The table below lists the lattice parameter a, density, formation energy and density of states near the Fermi level of 11 crystals of space group Pm-3m that contain nitrogen, all calculated with r2SCAN in the unnamed plane-wave code.

```
crystal   a (Å)  density (g/cm³)  formation energy (eV/atom)  DOS within 0.2 eV of the Fermi level (states/eV per atom)
Hf3TiN4   4.469            11.90                     -1.8846                                                      0.367
ZrTi3N4   4.344             5.89                     -1.8773                                                      0.421
Zr3HfCN3  4.602             8.63                     -1.7437                                                      0.277
Zr3NbN4   4.542             7.49                     -1.7246                                                      0.403
Hf3CuN4   4.475            12.13                     -1.4228                                                      0.286
Zr3WN4    4.517             9.25                     -1.3966                                                      0.468
Hf3CdN4   4.573            12.23                     -1.3465                                                      0.157
Sc3AlN    4.403             3.42                     -1.2207                                                      0.459
Ti3InN4   4.359             6.30                     -1.1984                                                      0.463
HfTa3CN3  4.443            14.68                     -1.1527                                                      0.387
NbV3N4    4.197             6.78                     -1.1106                                                      0.827
```

Among these crystals, Zr3HfCN3 has the largest lattice parameter a (4.602 Å). The smallest value, 4.197 Å, is found for NbV3N4. As a general pattern, the density of states near the Fermi level tends to be lower where the lattice parameter a is larger. Some crystals may not follow it. Looking closely, Zr3WN4 and ZrTi3N4 do not fit the pattern. The lattice parameter a is 4.517 Å for Zr3WN4 and 4.344 Å for ZrTi3N4, while the density of states near the Fermi level is 0.468 states/eV per atom for Zr3WN4 and 0.421 states/eV per atom for ZrTi3N4, so the density of states near the Fermi level of Zr3WN4 is higher. Splitting the table into two groups helps. Those that contain hafnium, 5 crystals in all, average 4.512 Å in lattice parameter a, compared with 4.394 Å for the rest.